Calculated mean nearest-neighbour distance and Debye temperature for crystals that contain cadmium

SevenNet was used to calculate mean nearest-neighbour distance and Debye temperature at the SevenNet-l3i5 level for 14 crystals that contain cadmium, and the table reports the values obtained.

| crystal | mean nearest-neighbour distance (Å) | elastic Debye temperature (K) |
|---|---|---|
| CdSnAs2 (R-3m) | 2.860 | 202 |
| Cd4Te2SeS (P3m1) | 2.709 | 161 |
| ZnCd2Se2S (I-4m2) | 2.540 | 204 |
| Sr5CdO6 (Pmmm) | 2.539 | 392 |
| Zn5Cd3S8 (P3m1) | 2.413 | 262 |
| YCd4PO4 (P4/mmm) | 2.348 | 286 |
| CdBiO3 (R3) | 2.216 | 262 |
| BaSr2CdFe2O6 (Cm) | 2.196 | 363 |
| MgCd2Hg3O6 (Cm) | 2.159 | 179 |
| Ga3InCd2O8 (R-3m) | 2.073 | 403 |
| Cd4SiSnO8 (P2/m) | 2.062 | 370 |
| HfTiCd2O6 (R3) | 2.038 | 424 |
| Mg6CdHgF16 (C2/m) | 2.034 | 416 |
| MgCdW2O8 (P2) | 1.934 | 377 |

Of all entries, CdSnAs2 has the largest mean nearest-neighbour distance, 2.860 Å, and MgCdW2O8 the smallest, 1.934 Å. Mean nearest-neighbour distance and Debye temperature tend to move in opposite directions in this table. The tendency does not hold for Sr5CdO6 compared with MgCd2Hg3O6. Although the mean nearest-neighbour distance of Sr5CdO6 is larger (2.539 Å against 2.159 Å), its Debye temperature, 392 K, is higher than the 179 K of MgCd2Hg3O6. A close match in mean nearest-neighbour distance between BaSr2CdFe2O6 and MgCd2Hg3O6 (2.196 Å, 2.159 Å) is accompanied by a clear difference in Debye temperature (363 K, 179 K).